Crystals of space group R3m: minimum direct gaps

We compute the minimum direct gaps of 8 crystals of space group R3m with vdW-DF-cx, using Quantum ESPRESSO 7.5, and collect the results in the table. The structures come from a prior relaxation with PBE. The formula alone fixes the mean atomic mass, so the calculations do not affect it.

```
crystal	minimum direct gap (eV)	mean atomic mass (u)
GeSnSe2	0.3	87
GeSnS2	0.4	64
Zn7Te5Se2	0.4	90
GeSnTe2	0.6	112
AlInB2N4	0.8	27
AlGa3P4	1.6	45
SiC4	2.6	15
KBrO3	3.9	33
```

Of all entries, KBrO3 has the largest minimum direct gap, at 3.9 eV, and GeSnSe2 has the smallest, at 0.3 eV. Crystals with a higher mean atomic mass mostly have a smaller minimum direct gap. One exception involves GeSnTe2 and GeSnSe2. The mean atomic mass of GeSnTe2 is higher (112 u against 87 u), but its minimum direct gap is larger (0.6 eV against 0.3 eV). Stepping down the group, as in GeSnS2 0.4 eV, GeSnSe2 0.3 eV, GeSnTe2 0.6 eV, gives no consistent change in the minimum direct gap. The mean minimum direct gap reaches 0.4 eV among the 3 crystals that contain germanium and 1.9 eV among the rest.